**Density and mean nearest-neighbour distance of crystals of space group Cmcm**

The rows hold 9 crystals of space group Cmcm. Their density and mean nearest-neighbour distance are calculated values, obtained with rev-vdW-DF2 in CP2K. The mean atomic mass is not a calculated result. It follows from the formula.

```
crystal  density (g/cm³)  mean nearest-neighbour distance (Å)  mean atomic mass (u)
SnSe                5.82                                 2.76                  98.8
BaSe3               4.57                                 2.65                  93.6
ZrCu                7.33                                 2.65                  77.4
BaAsF               5.30                                 2.62                  77.1
AlWB               10.55                                 2.17                  73.9
Ta2O5               7.55                                 1.89                  63.1
MoB                 8.51                                 2.09                  53.4
CoB                 7.47                                 1.95                  34.9
VAlB                4.50                                 2.09                  29.6
```

The mean nearest-neighbour distance ranges from 1.89 Å for Ta2O5 to 2.76 Å for SnSe. Mean atomic mass and mean nearest-neighbour distance go together, as a rule. A higher mean atomic mass mostly comes with a larger mean nearest-neighbour distance. Ta2O5 breaks the tendency. With 63.1 u, its mean atomic mass is higher than the 29.6 u of VAlB. Its mean nearest-neighbour distance of 1.89 Å is smaller than the 2.09 Å of VAlB.